Calculated density, mean nearest-neighbour distance and formation energy of crystals of space group I4/mmm that contain germanium

The table below lists the density, mean nearest-neighbour distance and formation energy of 8 crystals of space group I4/mmm that contain germanium, calculated with PET-OMat-S in UPET. Unlike the other columns, the mean atomic mass comes from the formula alone and not from the calculations.

\begin{tabular}{lrrrr}
\hline
crystal & mean atomic mass (u) & density (g/cm³) & mean nearest-neighbour distance (Å) & formation energy (eV/atom) \\
\hline
TiGe3 & 66.44 & 6.42 & 2.722 & -0.06 \\
YNi2Ge2 & 70.31 & 7.22 & 2.510 & -0.69 \\
TiAgGe & 76.12 & 7.38 & 2.604 & -0.25 \\
LaFe2Ge2 & 79.17 & 7.50 & 2.540 & -0.46 \\
NdCo2Ge2 & 81.47 & 8.12 & 2.512 & -0.59 \\
LaCu2Ge2 & 82.25 & 7.47 & 2.627 & -0.57 \\
ZrAgGe & 90.57 & 8.02 & 2.750 & -0.47 \\
HfAgGe & 119.66 & 10.81 & 2.716 & -0.35 \\
\hline
\end{tabular}

Where the mean atomic mass is higher, the density is mostly higher as well. For LaCu2Ge2 (mean atomic mass 82.25 u, density 7.47 g/cm³) and LaFe2Ge2 (mean atomic mass 79.17 u, density 7.50 g/cm³), the tendency fails: the higher mean atomic mass belongs to LaCu2Ge2, yet its density is lower. Moving one element down its group gives the series TiAgGe 7.38 g/cm³, ZrAgGe 8.02 g/cm³, HfAgGe 10.81 g/cm³, and along it the density grows with each step.